We calculate the lattice parameter a and formation energy of 7 crystals of space group Imma that contain tellurium with PET-OMAD-S, using UPET 0.3.1, and collect the results in the table below. The mean atomic mass is not a result of the calculations. It follows directly from the formula.

```json
[
  {"crystal": "MgSn2PbTe4", "a (Å)": 8.84, "formation energy (eV/atom)": -0.42, "mean atomic mass (u)": 122},
  {"crystal": "GeSnTe2", "a (Å)": 8.61, "formation energy (eV/atom)": -0.18, "mean atomic mass (u)": 112},
  {"crystal": "Mg3ZnTeSe3", "a (Å)": 7.77, "formation energy (eV/atom)": -0.91, "mean atomic mass (u)": 63},
  {"crystal": "WSnTe4", "a (Å)": 7.11, "formation energy (eV/atom)": 0.03, "mean atomic mass (u)": 135},
  {"crystal": "K2Li2TeS", "a (Å)": 6.40, "formation energy (eV/atom)": -1.14, "mean atomic mass (u)": 42},
  {"crystal": "CdPb3Te4", "a (Å)": 6.37, "formation energy (eV/atom)": -0.33, "mean atomic mass (u)": 156},
  {"crystal": "Cd3SnTe4", "a (Å)": 6.07, "formation energy (eV/atom)": -0.28, "mean atomic mass (u)": 121}
]
```

Knowing the lattice parameter a of a crystal here tells you little about its mean atomic mass. Compare K2Li2TeS with CdPb3Te4. Their lattice parameters a almost match, at 6.40 Å and 6.37 Å, while their mean atomic masses differ clearly, at 42 u and 156 u. MgSn2PbTe4 has the largest lattice parameter a in the table, 8.84 Å, and Cd3SnTe4 has the smallest, 6.07 Å.